The 15 crystals of space group P-62m in the table are listed with their maximum instantaneous d-shell moment, maximum lasting d-shell moment and quasiparticle mass enhancement. These were obtained from calculations with PBEsol+DMFT in w2dynamics 1.1.5 on the bands of Quantum ESPRESSO 7.5. Before these calculations, the structures were relaxed with r2SCAN. The DMFT results are for the paramagnetic state at 600 K.

| crystal | max. instantaneous moment of a d shell (μB) | max. lasting moment of a d shell (μB) | mass enhancement |
|---|---|---|---|
| VO | 2.22 | 1.4 | 2.500 |
| ZrTiGe | 1.64 | 0.1 | 1.118 |
| Zr3Ti3SiGe2 | 1.63 | 0.1 | 1.110 |
| Ti2Si | 1.65 | 0.1 | 1.192 |
| ZrTiSi | 1.63 | 0.1 | 1.104 |
| TaMoSi | 1.71 | 0.1 | 1.071 |
| ScRuGe | 1.46 | 0.1 | 1.107 |
| HfTiSi | 1.63 | 0.1 | 1.102 |
| Mo6As5P | 1.74 | 0.1 | 1.107 |
| Zr6NiGe2 | 1.07 | 0.0 | 1.017 |
| Zr6In2Ni | 1.07 | 0.0 | 1.012 |
| Ta6NiGe2 | 1.10 | 0.0 | 1.030 |
| ScRhGe | 1.20 | 0.0 | 1.055 |
| Zr6Ga2Ni | 1.07 | 0.0 | 1.012 |
| Sc3Al3Ga2Ni | 0.99 | 0.0 | 1.023 |

The quasiparticle mass enhancement and the maximum lasting d-shell moment tend to rise together.